Band gaps of crystals of space group Cm

The table lists the band gaps of 13 crystals of space group Cm, calculated with PBE in Quantum ESPRESSO. The geometries come from an earlier relaxation with LDA. The mean atomic mass in the table is not a result of the calculations. It follows directly from the chemical formula.

```
crystal       band gap (eV)  mean atomic mass (u)
PdPTe                 0.000                 88.33
CrPdSeO               0.000                 63.35
AlGa3P4               1.490                 45.01
Cs2Pb2Br3Cl3          1.688                102.63
Cs2Ge2Br3Cl3          0.347                 75.71
Ga3AlN4               2.607                 36.52
Al2GaInO6             2.805                 33.45
Fe2NiPdPt2            0.000                111.16
SiGeN2O               3.798                 28.95
In2SbP                0.000                 95.59
Ga3AlAs4              0.808                 66.98
ZrSiN2O               2.893                 32.66
LaYSc2O6              3.317                 41.37
```

Separating the 3 crystals that contain nitrogen from the rest gives mean band gap values of 3.099 eV and 1.046 eV, respectively. A higher mean atomic mass generally goes with a smaller band gap, although not in every case. The tendency does not hold for Cs2Pb2Br3Cl3 and CrPdSeO. Although Cs2Pb2Br3Cl3 has a higher mean atomic mass, 102.63 u compared with 63.35 u, its band gap of 1.688 eV is larger than the 0.000 eV of CrPdSeO.